The following table contains calculated values: the distance to the site's neighbours, density of states near the Fermi level and change in volume per atom of 10 point defects in crystals that contain scandium, obtained with PBEsol in the unnamed plane-wave code.

| crystal | crystal structure | defect | mean distance to neighbours (Å) | DOS within 0.4 eV of the Fermi level (states/eV per atom) | change in volume (%) |
|---|---|---|---|---|---|
| ScAl2 | cubic Laves | 12.5% Hf | 3.1319 | 0.51 | -0.7 |
| Sc | fcc | Ta-doped, cell of 27 atoms | 3.1042 | 1.67 | -1.6 |
| Sc5Ge3 | P6_3/mcm | Sn-doped, cell of 32 atoms | 3.0241 | 0.68 | 1.3 |
| ScAl3 | Cu3Au type | 25% Ti | 2.8306 | 0.33 | -2.5 |
| Sc2BiP | P6_3/mmc | As-doped, cell of 32 atoms | 2.8200 | 0.54 | -1.3 |
| Sc4Ir7Si6 | Im-3m | Ti-doped, cell of 34 atoms | 2.8139 | 0.44 | -0.6 |
| Sc2C | CdI2 type | 5.56% Ge | 2.5361 | 0.84 | 1.9 |
| ScB2 | P6/mmm | W-doped, cell of 24 atoms | 2.4426 | 0.22 | -3.0 |
| Sc5N4 | R-3m | 6.25% P | 2.4077 | 0.30 | 3.1 |
| ScMnAsO | P4/nmm | Hf-doped, cell of 32 atoms | 2.0916 | 0.36 | -0.9 |

In this table, the change in volume per atom and the density of states near the Fermi level show no clear relation.